This table brings together 9 crystals of space group C222 that contain silver and reports their volume per atom and lattice parameter b, which we compute with PBEsol in VASP 6.6.1.

```
crystal    volume per atom (Å³)  b (Å)
Mg3Cu3Ag2                 15.29   8.17
In2Ag5Au                  17.74   8.37
Al8Cu3Ag                  15.18   8.56
TiAl8Ag3                  17.52   9.17
CoAgSn8                   23.29  11.35
AgPdSn8                   24.22  11.52
In8AgAu                   24.32  11.82
AgAuPb8                   28.19  12.07
AgAuBi8                   29.04  13.04
```

- Al8Cu3Ag has the smallest volume per atom of the set and AgAuBi8 the largest, with 15.18 Å³ and 29.04 Å³.
- On the whole, the lattice parameter b grows with the volume per atom: where the volume per atom is larger, the lattice parameter b is mostly larger too.
- Compare Mg3Cu3Ag2 with Al8Cu3Ag: the volume per atom of Mg3Cu3Ag2, 15.29 Å³, exceeds that of Al8Cu3Ag, 15.18 Å³, yet the lattice parameter b of Mg3Cu3Ag2, 8.17 Å, is smaller than the 8.56 Å of Al8Cu3Ag.
- Averaged over the 4 crystals that contain gold, the volume per atom comes to 24.82 Å³, compared with 19.10 Å³ for the rest.